We calculated the maximum shift of a host atom, outward shift of the neighbours, maximum gap near the Fermi level and defect formation energy of 10 point defects in crystals that contain oxygen. The method was r2SCAN+rVV10, and the runs were done in the unnamed plane-wave code.

\begin{tabular}{lrrrrrr}
\hline
crystal & crystal structure & defect & max. shift of a host atom (Å) & mean outward shift of neighbours (Å) & max. gap near the Fermi level (eV) & defect formation energy (eV) \\
\hline
ZrHf3O8 & P-42m & Zr vacancy, cell of 47 atoms & 1.3 & 0.238 & 4.1 & 15.09 \\
La3YO6 & P3m1 & La vacancy (site 1 of 3), cell of 39 atoms & 1.3 & 0.401 & 3.3 & 13.51 \\
CoAgO2 & P6\_3/mmc & O vacancy, cell of 31 atoms & 0.6 & -0.197 & 1.1 & 3.85 \\
Ba3SrMo4O16 & P1 & O vacancy (site 7 of 16), cell of 23 atoms & 0.3 & 0.094 & 2.6 & 5.34 \\
Sr2GaSbO6 & I4/m & O vacancy (4-fold site), cell of 39 atoms & 0.2 & -0.005 & 2.0 & 4.11 \\
CrFeO3 & R-3 & Cr vacancy, cell of 39 atoms & 0.2 & 0.159 & 0.5 & 6.89 \\
Mg2VO3 & Immm & V vacancy, cell of 47 atoms & 0.2 & 0.105 & 2.3 & 1.00 \\
LaY3O6 & P3m1 & La-on-Y antisite (site 3 of 3), cell of 30 atoms & 0.1 & 0.072 & 4.5 & 0.47 \\
WO3 & P6/mmm & O vacancy (site 2 of 2), cell of 23 atoms & 0.1 & 0.104 & 1.2 & 1.46 \\
Mg6NiO8 & Fm-3m & Ni-on-Mg antisite, cell of 30 atoms & 0.0 & 0.001 & 1.2 & 3.64 \\
\hline
\end{tabular}

Now compare the maximum shift of a host atom with the defect formation energy. Crystals whose maximum shift of a host atom is larger mostly have a higher defect formation energy too. This is a tendency, not a strict rule. Compare the O vacancy in CoAgO2 with the Cr vacancy in CrFeO3. The maximum shift of a host atom is 0.6 Å for the O vacancy in CoAgO2 and 0.2 Å for the Cr vacancy in CrFeO3. The defect formation energy is 3.85 eV for the O vacancy in CoAgO2 and 6.89 eV for the Cr vacancy in CrFeO3. So here the trend breaks, since the defect formation energy of the O vacancy in CoAgO2 is lower. These are neutral defects. Their energies count atoms as exchanged with the pure elements.